Calculated values of Young's modulus and Poisson's ratio for crystals of space group Pmmm

Calculations with MACE-MPA-0 in MACE were carried out for 8 crystals of space group Pmmm. The resulting Young's modulus and Poisson's ratio are summarized in the table.

\begin{tabular}{lrr}
\hline
crystal & Young's modulus (GPa) & Poisson's ratio \\
\hline
CoCuPt2 & 219.5 & 0.325 \\
TaNbO4 & 201.9 & 0.354 \\
FeNiPt2 & 232.1 & 0.320 \\
Mn2PdPt & 138.0 & 0.363 \\
MnCoNiRu & 281.8 & 0.256 \\
MnCoPdPt & 209.9 & 0.302 \\
TaNbRu2 & 167.7 & 0.370 \\
Al6Cu5Ir & 97.1 & 0.382 \\
\hline
\end{tabular}

Across the table, a higher Young's modulus mostly coincides with a lower Poisson's ratio. The tendency does not hold for CoCuPt2 and MnCoPdPt. With a Young's modulus of 219.5 GPa, CoCuPt2 exceeds MnCoPdPt (209.9 GPa), but its Poisson's ratio, 0.325, is higher than that of MnCoPdPt, 0.302. For the remaining crystals the mean Poisson's ratio is 0.358, whereas for the 3 crystals that contain cobalt it is 0.294. The highest Poisson's ratio in the table is found for Al6Cu5Ir (0.382), and the lowest Poisson's ratio for MnCoNiRu (0.256).